Table of band gap and formation energy for crystals of space group Pnma

The table lists the band gap and formation energy of 8 crystals of space group Pnma, calculated with r2SCAN in GPAW. The mean atomic mass follows from the chemical formula alone.

```
crystal  mean atomic mass (u)  band gap (eV)  formation energy (eV/atom)
TlPbI3                  158.5           2.67                     −0.9103
CsBaI3                  130.2           4.17                     −2.1215
AlIr                    109.6           0.00                     −0.6870
InPd2                   109.2           0.00                     −0.5718
TaNiB2                   65.3           0.00                     −0.6622
SrZrO3                   45.4           4.29                     −3.6046
TiSi                     38.0           0.00                     −0.7990
AlSiP3                   29.6           0.52                     −0.3772
```

The values of formation energy span from −0.3772 eV/atom for AlSiP3 down to −3.6046 eV/atom for SrZrO3. A larger band gap mostly goes with a lower formation energy in this table. AlSiP3 has a larger band gap than AlIr, 0.52 eV against 0.00 eV. Its formation energy is nevertheless higher, −0.3772 eV/atom against −0.6870 eV/atom.